Crystals of two elements, computed band gaps

Calculations with HSE06+D3(BJ) in VASP 6.6.1 were carried out for 10 crystals of two elements. The table gives the resulting band gaps. The structures used here are those obtained from a relaxation with PBE. The column for mean atomic mass requires no calculation of the kind described above. It is determined by the formula.

```
crystal           mean atomic mass (u)  band gap (eV)
SiO2 (Fd-3m)                     20.03            7.1
NaCl (rock salt)                 29.22            6.4
MgO (rock salt)                  20.15            6.2
NaBr (rock salt)                 51.45            5.3
GeO2 (Fd-3m)                     34.88            4.6
SiC (P3m1)                       20.05            2.7
GaN (rock salt)                  41.87            1.6
Li3Bi (P6_3/mmc)                 57.45            0.9
GaN (WC type)                    41.87            0.0
InP (NiAs type)                  72.90            0.0
```

Crystals with a larger band gap tend to have a lower mean atomic mass. The tendency does not hold for NaCl and SiC. Although the band gap of NaCl is larger (6.4 eV, compared with 2.7 eV), its mean atomic mass of 29.22 u is higher than the 20.05 u of SiC. Taking the 3 crystals that contain oxygen as a group gives a mean band gap of 6.0 eV, compared with 2.4 eV for the rest of the table.